### Crystals that contain aluminium and their calculated minimum direct gap and effective hole mass

The following table contains minimum direct gap and effective hole mass for 10 crystals that contain aluminium. The values were calculated with Quantum ESPRESSO at the WC level. Prior to these calculations, all structures were relaxed using r2SCAN. No calculation is required for the mean atomic mass, which is determined by the formula.

```
crystal,minimum direct gap (eV),mean atomic mass (u),hole mass (mₑ)
Al4SbAs3 (Amm2),0.7,56.81,0.21
YAlO3 (cubic perovskite),3.4,32.78,0.73
Al4As3P (Amm2),1.3,45.46,0.25
SrAlSnH (P3m1),1.2,58.58,0.19
La2YAl3O9 (P-3m1),3.4,39.44,0.83
LaAl2BiO6 (P-3m1),2.5,49.78,1.95
Al2AgAuO4 (P-6m2),1.8,52.85,0.46
LaScAl2O6 (P-3m1),3.7,33.38,1.65
AlBN2 (R3m),3.9,16.45,0.67
Al3As2P (I-4m2),1.7,43.63,0.26
```

The minimum direct gap is mostly larger where the effective hole mass is larger. Against this trend, the minimum direct gap of LaAl2BiO6 (2.5 eV) is smaller than that of AlBN2 (3.9 eV), even though the effective hole mass of LaAl2BiO6 (1.95 mₑ) is larger than that of AlBN2 (0.67 mₑ). The mean effective hole mass amounts to 1.48 mₑ among the 3 crystals that contain lanthanum and to 0.40 mₑ among the rest. The effective hole mass ranges from 0.19 mₑ for SrAlSnH to 1.95 mₑ for LaAl2BiO6.